The following table gives calculated outward shift of the neighbours and maximum shift of a host atom for 12 point defects in crystals that contain tellurium. The calculations used PBEsol and were carried out with GPAW.

| crystal | crystal structure | defect | mean outward shift of neighbours (Å) | max. shift of a host atom (Å) |
|---|---|---|---|---|
| TaNbTe8 | P422 | Ta-on-Nb antisite, cell of 40 atoms | 0.00 | 0.05 |
| MnBiSbTe4 | – | Te vacancy (next to 3 Mn and 3 Sb), sheet, cell of 27 atoms | -0.04 | 0.38 |
| AgAuTe4 | P2/c | Te vacancy (4-fold site), cell of 23 atoms | 0.08 | 0.29 |
| PdTe2 | Pa-3 | Pd-on-Te antisite, cell of 24 atoms | -0.04 | 0.37 |
| HfTaTe2S2 | – | Te vacancy, sheet, cell of 35 atoms | 0.40 | 0.44 |
| ScGeSbTe4 | – | Te-on-Sb antisite, sheet, cell of 28 atoms | 0.08 | 1.41 |
| TiRuTe | half-Heusler | Te vacancy, cell of 23 atoms | 0.00 | 0.02 |
| ZnSnTeC | R3m | Te-on-Zn antisite, cell of 28 atoms | 0.80 | 0.80 |
| Mo3Te2S4 | – | Mo vacancy (next to 3 S and 3 Te), sheet, cell of 26 atoms | -0.04 | 0.37 |
| La8Te | P-62m | La vacancy (12-fold site), cell of 26 atoms | -0.07 | 0.23 |
| GaGeTe | – | Te vacancy, sheet, cell of 23 atoms | -0.15 | 0.53 |
| HfTe2 | – | Te-on-Hf antisite, sheet, cell of 36 atoms | 0.08 | 0.10 |

The maximum shift of a host atom ranges from 0.02 Å for the Te vacancy in TiRuTe to 1.41 Å for the Te-on-Sb antisite in ScGeSbTe4. These data do not suggest a clear dependence of the maximum shift of a host atom on the outward shift of the neighbours.